Results for point defects in crystals that contain oxygen: maximum gap near the Fermi level and maximum atomic spin moment

The following table holds calculated values of the maximum gap near the Fermi level and maximum atomic spin moment for 9 point defects in crystals that contain oxygen. The calculations were done with BLYP in SIESTA. The crystal structures had been relaxed with r2SCAN before these calculations were made.

| crystal | crystal structure | defect | max. gap near the Fermi level (eV) | max. spin moment of an atom (μB) |
|---|---|---|---|---|
| NaFeO2 | P4_12_12 | Ni-doped, cell of 32 atoms | 0.821 | 3.48 |
| MgTiO3 | C2/m | Ti vacancy, cell of 29 atoms | 1.507 | 1.17 |
| ZnSiO3 | Imm2 | N-doped, cell of 50 atoms | 1.742 | 0.67 |
| Lu2TaNbO8 | P2 | N-doped, cell of 24 atoms | 2.156 | 0.62 |
| MgZn2O3 | P6_3mc | Mg vacancy, cell of 47 atoms | 1.551 | 0.46 |
| CaO2 | C2/c | 12.5% Y | 1.476 | 0.23 |
| CdSiSnO5 | C2/c | Al-doped, cell of 32 atoms | 2.288 | 0.20 |
| NaTi2BiO6 | R3 | Sb-doped, cell of 40 atoms | 2.558 | 0.18 |
| LaAsO4 | I4_1/a | Ge-doped, cell of 24 atoms | 4.100 | 0.17 |

The maximum gap near the Fermi level ranges from 0.821 eV for Ni-doped NaFeO2 to 4.100 eV for Ge-doped LaAsO4. The maximum atomic spin moment and the maximum gap near the Fermi level broadly run in opposite directions: the crystals with a larger maximum atomic spin moment mostly have a smaller maximum gap near the Fermi level. This does not hold for N-doped ZnSiO3 and CaO2 with 12.5% Y. The maximum atomic spin moment of N-doped ZnSiO3 is larger (0.67 μB against 0.23 μB), but its maximum gap near the Fermi level is larger, at 1.742 eV against 1.476 eV.